The values in this table come from MS2 calculations in GPAW 26.7.0 and cover the density and mean nearest-neighbour distance of 10 crystals that contain germanium. The calculations do not produce the mean atomic mass. It comes directly from the chemical formula.

```
crystal,mean atomic mass (u),density (g/cm³),mean nearest-neighbour distance (Å)
GeO2 (P4_12_12),35,3.95,1.7667
SrAlGeH (P3m1),47,4.03,2.1201
Si7Ge8C (Cm),49,4.12,2.2809
GeS (rock salt),52,4.47,2.6899
SiGe (NiAs type),50,4.77,2.5984
GeSe (rock salt),76,5.82,2.7854
GeTe (rock salt),100,6.55,2.9385
LiCd2Ge (F-43m),76,6.70,2.9046
TiNiGe (Pnma),60,7.32,2.4264
Ni2Pt2Si3Ge (Pm),83,10.06,2.3329
```

GeO2 marks the lower end of the mean nearest-neighbour distance values with 1.7667 Å, and GeTe the upper end with 2.9385 Å. A larger mean nearest-neighbour distance tends to go with a higher mean atomic mass in this table. GeS departs from this tendency: its mean nearest-neighbour distance is larger than that of Ni2Pt2Si3Ge (2.6899 Å against 2.3329 Å), yet its mean atomic mass is lower (52 u against 83 u). With only one element exchanged down its group, the mean nearest-neighbour distance grows step by step: GeS 2.6899 Å, GeSe 2.7854 Å, GeTe 2.9385 Å.